PBEsol calculations in GPAW 26.7.0 supply the defect formation energy and gap between filled and empty levels for the 10 point defects in crystals that contain oxygen of this table.

```
crystal,crystal structure,defect,defect formation energy (eV),gap between filled and empty levels (eV)
MgIn4CdO8,F-43m,"O vacancy (next to 3 In and 1 Mg), cell of 27 atoms",4.3,0.50
GeO2,P3_121,"O vacancy, cell of 26 atoms",0.7,3.03
ZnO,wurtzite,"Cu interstitial, cell of 37 atoms",3.3,0.00
Zn3In2O6,R3m,"O vacancy (site 6 of 6), cell of 32 atoms",4.0,0.00
Sr2HfTiO6,I4/m,"Hf vacancy, cell of 39 atoms",16.2,0.00
Mg3Zn2CdO6,Cm,"O vacancy (site 6 of 6), cell of 23 atoms",3.6,1.66
La2LuY3O9,P3m1,"O vacancy (site 8 of 9), cell of 44 atoms",6.6,1.04
HfTi3O8,P2/m,"O interstitial, cell of 25 atoms",2.4,1.95
Mg2TiGeO6,R3,"Ti-on-Ge antisite, cell of 40 atoms",-4.2,3.40
LaYO3,P3m1,"O vacancy (site 3 of 9), cell of 44 atoms",6.0,0.35
```

A larger gap between filled and empty levels mostly goes with a lower defect formation energy. The O vacancy in La2LuY3O9 runs against this: its gap between filled and empty levels is larger than that of the Cu interstitial in ZnO (1.04 eV against 0.00 eV), yet its defect formation energy is higher (6.6 eV against 3.3 eV).